## Exercise: minimum direct gaps of crystals of four elements

This exercise uses calculated data for 7 crystals of four elements. The table gives minimum direct gaps, obtained with SCAN in VASP. The crystal structures were relaxed beforehand with PBE. The mean atomic masses require no calculation. They are taken from the formulas.

| crystal | structure | mean atomic mass (u) | minimum direct gap (eV) |
|---|---|---|---|
| Li2NbVO6 | R-3 | 25 | 1.64 |
| ZrMoH2O6 | R-3 | 29 | 2.19 |
| Mg2SiSnO6 | R3 | 29 | 4.03 |
| Y2AlGaO6 | R3 | 37 | 4.11 |
| Li2TaNbO6 | P4/m | 38 | 2.72 |
| LaYGa2O6 | R32 | 46 | 4.14 |
| Cs2Au2Br3Cl3 | Fmm2 | 101 | 0.92 |

The minimum direct gap ranges from 0.92 eV for Cs2Au2Br3Cl3 to 4.14 eV for LaYGa2O6. So LaYGa2O6 has the largest value, and Cs2Au2Br3Cl3 has the smallest. Sorting by the mean atomic mass does not put the minimum direct gap in any clear order. The two quantities appear unrelated here.